# Point defects in crystals that contain sulfur: density of states near the Fermi level and substitution energy

For 13 point defects in crystals that contain sulfur, the density of states near the Fermi level and substitution energy were calculated with PBE+D3(BJ). The calculations were done in VASP. The table shows the results.

| crystal | crystal structure | defect | DOS within 0.4 eV of the Fermi level (states/eV per atom) | substitution energy (eV) |
|---|---|---|---|---|
| NbSeS | P-3m1 | P-doped, cell of 24 atoms | 0.692 | 1.567 |
| TaNbW2S8 | Pmm2 | Sb-doped, cell of 24 atoms | 0.363 | 4.053 |
| VWSeS3 | P3m1 | As-doped, cell of 24 atoms | 0.481 | 1.582 |
| Pt5Se8S2 | P-3m1 | Cl-doped, cell of 60 atoms | 0.261 | 0.464 |
| VSnS4 | P2/m | Al-doped, cell of 24 atoms | 0.446 | −1.385 |
| NbWSe2S2 | P-6m2 | P-doped, cell of 24 atoms | 0.472 | 1.594 |
| TiMoSe2S2 | P-6m2 | Sb-doped, cell of 24 atoms | 0.316 | 4.228 |
| PdS2 | Pbca | Rh-doped, cell of 24 atoms | 0.587 | −0.165 |
| VWTe2S2 | P3m1 | Bi-doped, cell of 24 atoms | 0.372 | 0.811 |
| Pt3Se4S2 | P-3m1 | Bi-doped, cell of 36 atoms | 0.235 | 1.248 |
| NbSbS4 | P-6m2 | Ti-doped, cell of 24 atoms | 0.530 | −0.125 |
| TaS2 | R-3m | N-doped, cell of 24 atoms | 0.395 | 0.682 |
| VS2 | CdI2 type | Te-doped, cell of 27 atoms | 0.612 | 1.021 |

Knowing the density of states near the Fermi level of a crystal in this table does not help much to guess its substitution energy. The density of states near the Fermi level ranges from 0.235 states/eV per atom for Bi-doped Pt3Se4S2 to 0.692 states/eV per atom for P-doped NbSeS.

The defects are neutral. Their energies are for atoms exchanged with the pure elements.